The values below are effective hole mass and minimum direct gap of 10 crystals of three elements, computed with r2SCAN+D4 as implemented in VASP. Before these calculations, all structures had been relaxed with PBE. Mean atomic masses are taken from the formulas, while all other values are calculated.

\begin{tabular}{lrrr}
\hline
crystal & hole mass (mₑ) & minimum direct gap (eV) & mean atomic mass (u) \\
\hline
AlB3N4 (P3m1) & 0.948 & 5.50 & 14.43 \\
Li3AsO4 (Pmn2\_1) & 3.040 & 4.90 & 19.97 \\
Al3GaP4 (P-43m) & 0.327 & 1.99 & 34.32 \\
MgZn6O7 (Imm2) & 0.639 & 1.33 & 37.76 \\
Mg3Se2S (P-6m2) & 0.607 & 2.58 & 43.82 \\
GaInP2 (R3m) & 0.202 & 1.02 & 61.62 \\
GaInP2 (Cm) & 0.229 & 1.15 & 61.62 \\
Sr3Se2S (P-6m2) & 0.926 & 3.04 & 75.48 \\
Cd2SeS (R3m) & 0.281 & 1.06 & 83.96 \\
Ba3Se2S (P-6m2) & 1.006 & 2.58 & 100.33 \\
\hline
\end{tabular}

The largest effective hole mass in the table belongs to Li3AsO4 (3.040 mₑ), the smallest to GaInP2 (R3m) (0.202 mₑ). As a tendency, the effective hole mass grows with the minimum direct gap across these crystals. Compare Sr3Se2S and Ba3Se2S: the minimum direct gap is 3.04 eV for Sr3Se2S and 2.58 eV for Ba3Se2S, yet the effective hole mass of Sr3Se2S, 0.926 mₑ, is smaller than that of Ba3Se2S, 1.006 mₑ. Averaged over the 3 crystals that contain gallium, the effective hole mass is 0.253 mₑ, compared with 1.064 mₑ for the rest.